Table: shear modulus and Debye temperature of crystals that contain boron

Below are 20 crystals that contain boron. Their shear modulus and Debye temperature come from calculations with PBEsol, run in the unnamed code.

| crystal | shear modulus (GPa) | elastic Debye temperature (K) |
|---|---|---|
| TlCu2BSe4 (I-4) | 28 | 248.67 |
| Ga4BSb2As3 (R3m) | 41 | 316.75 |
| ScAlInBP4 (Cm) | 35 | 390.98 |
| GaBAs2 (P3m1) | 60 | 421.41 |
| Al2GaB2As5 (Imm2) | 55 | 431.60 |
| AlB2SbAs2 (P3m1) | 67 | 462.58 |
| Ga3InB2P6 (C2) | 64 | 496.76 |
| Al3BAs2P2 (Fmm2) | 54 | 498.64 |
| Sc3Al3Ga2In3BN12 (P3) | 68 | 535.24 |
| Mg2Ni3B (R-3m) | 83 | 562.37 |
| LuB2C2 (P4/mbm) | 131 | 641.12 |
| B3SbAsP (Cm) | 120 | 656.20 |
| LiMg4B3N6 (Im-3m) | 54 | 701.61 |
| LuYB4C4 (P4/m) | 132 | 720.21 |
| VWB4 (Pmmm) | 202 | 758.83 |
| Y2HfB6 (R-3m) | 191 | 764.43 |
| VB (rock salt) | 151 | 826.23 |
| ZrB2 (P6/mmm) | 243 | 946.42 |
| CrB2 (P6_3/mmc) | 249 | 1138.45 |
| B6AsN5 (P31m) | 282 | 1409.50 |

The highest shear modulus in this set belongs to B6AsN5, and the lowest shear modulus belongs to TlCu2BSe4. Their values are 282 GPa and 28 GPa. Compare the columns for Debye temperature and shear modulus. Where the Debye temperature is higher, the shear modulus is mostly higher too. LiMg4B3N6 and AlB2SbAs2 go against this tendency. LiMg4B3N6 has the higher Debye temperature of the two (701.61 K and 462.58 K), but its shear modulus of 54 GPa is lower than that of AlB2SbAs2, which is 67 GPa. It is worth remembering that some of these crystals exist only on paper. Calculations of this kind cannot show whether all of them can be made.